# A table of net spin moment per atom and volume per atom for crystals that contain cobalt

The values in the table below are the net spin moment per atom and volume per atom of 17 crystals that contain cobalt, calculated with PBEsol using VASP. The mean atomic mass in the table is not a result of the calculations but follows directly from the formula.

| crystal | structure | net moment per atom (μB) | volume per atom (Å³) | mean atomic mass (u) |
|---|---|---|---|---|
| Lu2In3Co | P6_3/mmc | 0.022 | 20.6 | 126 |
| Hf2CoPt3Si4 | P-4m2 | 0.036 | 15.0 | 111 |
| Hf3Co3SiGe2 | P-62m | 0.048 | 14.4 | 98 |
| Al4Co2NiIr | Pmmm | 0.063 | 12.0 | 60 |
| Co3Ge2S2 | R-3m | 0.063 | 13.2 | 55 |
| Ti3Co | P4/mmm | 0.063 | 14.4 | 51 |
| Co2Ni2Si3Ge | Amm2 | 0.071 | 11.5 | 49 |
| Al5CoW2 | P4/mmm | 0.201 | 14.3 | 70 |
| CoIr2Ru2 | R3m | 0.264 | 13.1 | 129 |
| CaLaCo2O6 | Fm-3m | 0.388 | 10.5 | 39 |
| Co5CuPt2 | P3m1 | 1.106 | 12.0 | 94 |
| Co5Pd2 | C2/m | 1.302 | 11.7 | 73 |
| Fe2Co2Ni3Pt | I4mm | 1.343 | 11.3 | 75 |
| Fe4CoNiPt2 | Amm2 | 1.679 | 12.1 | 91 |
| Fe3Co3Pt2 | Pmmm | 1.717 | 12.1 | 92 |
| Fe3Co8Pd | P2/m | 1.724 | 11.0 | 62 |
| Mn4Co3Pt | P4/mmm | 2.113 | 12.0 | 74 |

The net spin moment per atom and the volume per atom broadly run against each other here, so that a larger net spin moment per atom usually comes with a smaller volume per atom. Not every pair fits, though. Mn4Co3Pt has a net spin moment per atom of 2.113 μB and CaLaCo2O6 one of 0.388 μB, so Mn4Co3Pt is the one with the larger net spin moment per atom, and still its volume per atom of 12.0 Å³ is larger than the 10.5 Å³ of CaLaCo2O6.